Films with (110) faces: work function, density of states near the Fermi level and surface energy

For this exercise, 14 films with (110) faces were calculated with PBE in Quantum ESPRESSO 7.5, and the table gives their work function, density of states near the Fermi level and surface energy.

| crystal | crystal structure | film | work function (eV) | DOS within 0.2 eV of the Fermi level (states/eV per atom) | surface energy (J/m²) |
|---|---|---|---|---|---|
| In3Sn2(110) | C2/m | 9.2 Å | 3.93 | 0.4 | 0.31 |
| AlRh(110) | CsCl type | 12.7 Å | 4.90 | 0.3 | 1.77 |
| ZrTiCu2(110) | P4/mmm | 4.4 Å | 3.80 | 1.5 | 1.67 |
| MgTiCu2(110) | P4/mmm | 6.6 Å | 4.00 | 0.9 | 1.37 |
| Mn2ZnAl(110) | P4/mmm | 3.9 Å | 4.29 | 0.9 | 1.68 |
| TiTa(110) | CsCl type | 9.3 Å | 4.51 | 1.7 | 1.91 |
| TiC(110) | rock salt | 15.3 Å | 3.93 | 0.3 | 3.63 |
| AlW2Si3(110) | P4mm | 6.9 Å | 4.32 | 0.7 | 2.18 |
| Fe3Ni2(110) | I4/mmm | 7.1 Å | 4.50 | 1.0 | 2.38 |
| TaAlRu2(110) | P4/mmm | 6.6 Å | 4.66 | 0.8 | 2.44 |
| Au(110) | bcc | 9.3 Å | 5.22 | 0.3 | 0.81 |
| TiMo4(110) | I4/m | 5.0 Å | 3.89 | 1.0 | 3.11 |
| Ir(110) | fcc | 6.8 Å | 4.73 | 1.6 | 2.85 |
| Ti2Zn(110) | I4/mmm | 4.3 Å | 4.13 | 1.9 | 1.77 |

The highest surface energy in the table is that of TiC(110), at 3.63 J/m². At the other end stands In3Sn2(110), with 0.31 J/m². In this table, the density of states near the Fermi level and the surface energy show no clear relation.